## Degree of spin polarisation near the Fermi level and maximum atomic spin moment of crystals of space group P4/mmm

This file covers 10 crystals of space group P4/mmm. Their degree of spin polarisation near the Fermi level and maximum atomic spin moment are results of calculations with PBE in the unnamed code, not measured values.

```
crystal    degree of spin polarisation (%)  max. spin moment of an atom (μB)
MnAl2Ag                               11.2                               2.1
FePt                                  41.0                               3.0
VMoN2                                 16.0                               0.7
Ba2MoGeO6                             24.2                               0.5
Nb2MnFe                               50.2                               1.2
ErGa5Co                               63.3                               2.5
Al2Co6C                               71.4                               1.1
YTiAl2O6                              99.9                               1.0
Ba2RuSnO6                             21.0                               1.0
Co2Pt3Rh                              17.5                               2.0
```

Of the crystals listed, FePt has the largest maximum atomic spin moment (3.0 μB) and Ba2MoGeO6 the smallest (0.5 μB). Within the present data, the degree of spin polarisation near the Fermi level gives little indication of the maximum atomic spin moment. Averaged over the 3 crystals that contain oxygen, the maximum atomic spin moment is 0.8 μB, while the remaining crystals average 1.8 μB.